I calculated the Young's modulus, bulk modulus and volume per atom of 8 crystals that contain potassium with MACE-MPA-0, using MACE, and the table lists the results. Of the quantities listed, only the mean atomic mass is not a calculated value, because it is given by the formula.

```
crystal          structure  Young's modulus (GPa)  bulk modulus (GPa)  volume per atom (Å³)  mean atomic mass (u)
K5Sr2As3            I4/mmm                     27               18.12                35.850                    60
KNa2AuO             P4/mmm                     46               31.84                23.387                    60
K2Si2O5             I4_1/a                     70               66.75                16.845                    24
KTi2AlO6              Amm2                     90               76.16                16.775                    26
K2NbBiO6             Fm-3m                    207              122.14                14.399                    48
KLaNb2O6            P4/mmm                    174              176.07                13.487                    46
K2TaSbO6             Fm-3m                    267              151.28                13.039                    48
KLi2Ta2Nb2AgO12         R3                     86               72.40                12.502                    45
```

The highest Young's modulus in the table belongs to K2TaSbO6 (267 GPa), the lowest to K5Sr2As3 (27 GPa). I see a general tendency for the bulk modulus to be higher in crystals whose Young's modulus is higher. The bulk modulus of K2NbBiO6 is lower than that of KLaNb2O6 (122.14 GPa against 176.07 GPa), even though K2NbBiO6 has the higher Young's modulus (207 GPa against 174 GPa).